We list below the density and Young's modulus of 13 crystals of space group Pm that contain silicon. None of these numbers is measured: all come from MACE-MPA-0 calculations run in MACE.

| crystal | density (g/cm³) | Young's modulus (GPa) |
|---|---|---|
| Li4Mg2SiGeO8 | 2.9 | 118 |
| NiPd3Pt2Si2Ge | 11.5 | 126 |
| Ti3Ta2WSi2 | 9.8 | 131 |
| NiPtSi | 11.9 | 139 |
| TaSiC2 | 7.9 | 166 |
| CoPd6PtSi8 | 8.1 | 170 |
| CoNi3SiGe3 | 7.6 | 172 |
| Zr7NiSi8 | 5.6 | 186 |
| Ni6PtIrSi8 | 7.8 | 191 |
| Ti4Ni2PdPtSi4 | 7.1 | 216 |
| Ti4Ni3PdSi4 | 5.9 | 216 |
| CoNi2RuSi4 | 6.5 | 217 |
| NbPt4MoSi6 | 10.5 | 221 |

The Young's modulus and the density do not appear to be related in any clear way here. The density is highest for NiPtSi, at 11.9 g/cm³, and lowest for Li4Mg2SiGeO8, at 2.9 g/cm³.

Keep in mind that such calculations cannot show whether every one of these crystals can be made, and some are known only on paper.